**Crystals of three elements: calculated band gap, minimum optical phonon frequency and volume per atom**

In the table that follows, each of 11 crystals of three elements is listed with its band gap, minimum optical phonon frequency and volume per atom, as calculated in SIESTA with WC.

| crystal | structure | band gap (eV) | min. optical phonon at Γ (cm⁻¹) | volume per atom (Å³) |
|---|---|---|---|---|
| AlNiCu2 | F-43m | 0.0 | 191.3 | 11.70 |
| ZrRuTe | half-Heusler | 1.0 | 189.3 | 20.77 |
| AlHO2 | Pmn2_1 | 6.1 | 177.1 | 6.98 |
| In2PN | P-4m2 | 0.0 | 80.1 | 20.49 |
| Li2AgF3 | P6_3/mcm | 1.6 | 59.5 | 10.75 |
| VCu3Te4 | P-43m | 0.5 | 49.6 | 24.23 |
| CuHg2Bi | Heusler | 0.0 | 48.4 | 21.27 |
| Hg2SeS | P3m1 | 0.0 | 21.6 | 27.54 |
| CsNaSe | P4/nmm | 1.4 | -80.0 | 35.76 |
| CsLi3S2 | P-3m1 | 2.6 | -89.5 | 31.29 |
| HgSO4 | F-43m | 1.8 | -153.7 | 25.51 |

As a rule, though not without exceptions, a larger volume per atom goes together with a lower minimum optical phonon frequency in this table. ZrRuTe and Li2AgF3 go against this tendency. ZrRuTe has the larger volume per atom (20.77 Å³ against 10.75 Å³), yet its minimum optical phonon frequency is higher: 189.3 cm⁻¹ against 59.5 cm⁻¹. Of all the crystals in the table, AlNiCu2 has the highest minimum optical phonon frequency, 191.3 cm⁻¹, and HgSO4 the lowest, -153.7 cm⁻¹. For the 3 crystals that contain sulfur, the minimum optical phonon frequency averages -73.9 cm⁻¹, whereas the remaining crystals have a mean of 89.4 cm⁻¹. Before reading the table further, recall the convention used for phonon frequencies. A negative value stands for an imaginary frequency, so any crystal showing one cannot be stable in the structure that was computed.